# Work function, maximum atomic spin moment and surface energy of films that contain platinum: calculated values

The following table covers 9 films that contain platinum. The work function, maximum atomic spin moment and surface energy given there were calculated in the unnamed code with PBE.

```
crystal	crystal structure	film	work function (eV)	max. spin moment of an atom (μB)	surface energy (J/m²)
NiCu3Pt2(10-10)	P-3m1	9.3 Å	5.1	0.30	1.70
NiPt(100)	C2/m	17.4 Å	5.4	0.86	1.66
CoNiPt(11-20)	P3m1	4.0 Å	4.8	2.04	2.02
Co2Pt3Rh(101)	P4/mmm	7.9 Å	4.9	2.06	2.02
Fe5Ni4Pt(110)	Pmmm	8.4 Å	4.9	2.96	2.00
Fe2CoPt(010)	Immm	8.5 Å	5.0	2.96	1.92
FePt(10-10)	R-3m	4.7 Å	4.9	3.06	1.80
Fe3Co2Pt(010)	Cmmm	5.8 Å	4.7	3.07	2.46
MnPtTe2(10-10)	P-3m1	3.7 Å	4.5	4.34	0.24
```

- At 4.34 μB, the maximum atomic spin moment of MnPtTe2(10-10) is the largest in the table. That of NiCu3Pt2(10-10), at 0.30 μB, is the smallest.
- There is a general tendency for the work function to be smaller where the maximum atomic spin moment is larger.
- An exception can be seen in Fe2CoPt(010), whose maximum atomic spin moment (2.96 μB) is larger than that of CoNiPt(11-20) (2.04 μB), while its work function (5.0 eV) is larger than that of CoNiPt(11-20) (4.8 eV).
- Averaged over the 4 crystals that contain nickel, the maximum atomic spin moment is 1.54 μB. For the remaining crystals it is 3.10 μB.